We calculate the formation energy, density and volume per atom of 11 crystals of space group P3m1 with r2SCAN, using the unnamed plane-wave code, and collect the values in the table below. We take the mean atomic mass directly from the formula rather than from the calculations.

| crystal | formation energy (eV/atom) | density (g/cm³) | volume per atom (Å³) | mean atomic mass (u) |
|---|---|---|---|---|
| Hg3TeSe2 | -0.2225 | 7.8 | 31.495 | 147.9 |
| Ge5Sn7 | 0.0898 | 5.5 | 29.994 | 99.5 |
| Ge2Sn3C | 0.4848 | 5.8 | 24.392 | 85.6 |
| Si11Sn | 0.0758 | 2.8 | 21.208 | 35.6 |
| Nb4As3C | -0.5083 | 7.9 | 16.078 | 76.1 |
| Zr3Nb3C4 | -0.6388 | 6.8 | 14.558 | 60.0 |
| AlB3As3N | 0.2569 | 4.5 | 13.781 | 37.3 |
| Ga3AsN4 | -0.1383 | 5.6 | 12.507 | 42.5 |
| Hf5TaCN5 | -1.6345 | 13.8 | 11.573 | 96.3 |
| TaW5CN5 | -0.0161 | 15.3 | 10.719 | 98.5 |
| HfTi2Mo3N6 | -1.0440 | 8.8 | 10.136 | 53.8 |

Crystals with a higher density tend to have a lower formation energy, though the relation is not strict. An exception is TaW5CN5: its density of 15.3 g/cm³ is higher than that of Zr3Nb3C4 (6.8 g/cm³), while its formation energy of -0.0161 eV/atom is higher than that of Zr3Nb3C4 (-0.6388 eV/atom). Ge2Sn3C has the highest formation energy in the table, 0.4848 eV/atom, and Hf5TaCN5 has the lowest, -1.6345 eV/atom.